Each row of the table is one of 12 point defects in crystals that contain silicon. The columns give the maximum atomic spin moment and gap between filled and empty levels. All entries were obtained with AM05 in Quantum ESPRESSO. The calculations used structures relaxed earlier with r2SCAN.

\begin{tabular}{lrrrr}
\hline
crystal & crystal structure & defect & max. spin moment of an atom (μB) & gap between filled and empty levels (eV) \\
\hline
SiGeN2O & P2\_1 & 25\% As & 0.309 & 0.617 \\
Si3Ge3N8 & R3 & C-doped, cell of 28 atoms & 0.365 & 0.566 \\
LaScSi2O7 & C2 & 14.3\% N & 0.505 & 0.482 \\
Si2N2O & Cmc2\_1 & Rh-doped, cell of 30 atoms & 0.389 & 0.456 \\
Zr3SiO8 & Cmmm & Nb-doped, cell of 24 atoms & 0.387 & 0.281 \\
SiO2 & P3\_221 & 16.7\% Au & 0.205 & 0.082 \\
SiGe5N8 & Pm & Ge vacancy (site 3 of 5), cell of 27 atoms & 0.618 & 0.000 \\
HfSiO4 & I4\_1/amd & 25\% Na & 0.383 & 0.000 \\
Si4Ge & I-4m2 & Si vacancy (site 2 of 5), cell of 49 atoms & 0.004 & 0.000 \\
ZrSi3O8 & Cmmm & Si vacancy (site 2 of 2), cell of 23 atoms & 0.515 & 0.000 \\
Si5C3 & P-43m & C interstitial, cell of 33 atoms & 0.227 & 0.000 \\
Ru4SiGe3 & R3 & Co-doped, cell of 32 atoms & 0.786 & 0.000 \\
\hline
\end{tabular}

The gap between filled and empty levels and the maximum atomic spin moment show no clear relation in this table. Co-doped Ru4SiGe3 has the largest maximum atomic spin moment of the table, 0.786 μB. The Si vacancy in Si4Ge has the smallest, 0.004 μB.